Calculated distance to the site's neighbours, change in volume per atom and substitution energy for point defects in crystals that contain aluminium

Calculations with SevenNet-l3i5 in SevenNet provide the distance to the site's neighbours, change in volume per atom and substitution energy of 9 point defects in crystals that contain aluminium, which are given in the table below.

| crystal | crystal structure | defect | mean distance to neighbours (Å) | change in volume (%) | substitution energy (eV) |
|---|---|---|---|---|---|
| AlF3 | Cmcm | Si-doped, cell of 24 atoms | 1.75 | −2.2 | 4.333 |
| AlInSbP | Cm | Fe-doped, cell of 24 atoms | 2.45 | −1.5 | 1.557 |
| Al13Os4 | C2/m | Cd-doped, cell of 34 atoms | 2.84 | 1.2 | 1.265 |
| AlCu2BS4 | I-4 | Zn-doped, cell of 32 atoms | 2.32 | 0.3 | 1.051 |
| Al2CoRu | Heusler | Ge-doped, cell of 32 atoms | 2.54 | 0.3 | 0.988 |
| Al8Cu3Ru | C222 | Zn-doped, cell of 36 atoms | 2.63 | 1.0 | 0.808 |
| Al5InSb3As3 | P3m1 | Si-doped, cell of 48 atoms | 2.44 | −1.1 | 0.719 |
| NbAl3 | I4/mmm | Hf-doped, cell of 36 atoms | 2.88 | 0.9 | 0.131 |
| Al2Ru | I4/mmm | Ir-doped, −0.5% biaxial strain in the (001) plane, cell of 27 atoms | 2.80 | 0.0 | −0.427 |

The change in volume per atom is largest for Cd-doped Al13Os4, at 1.2 %, and smallest for Si-doped AlF3, at −2.2 %. On the whole, the crystals with the larger distance to the site's neighbours are also those with the larger change in volume per atom. Compare Fe-doped AlInSbP with Zn-doped AlCu2BS4. The distance to the site's neighbours is larger for Fe-doped AlInSbP (2.45 Å, against 2.32 Å), while the change in volume per atom of Fe-doped AlInSbP is smaller (−1.5 %, against 0.3 %). Defect energies are given for neutral defects, with atoms exchanged with the pure elements.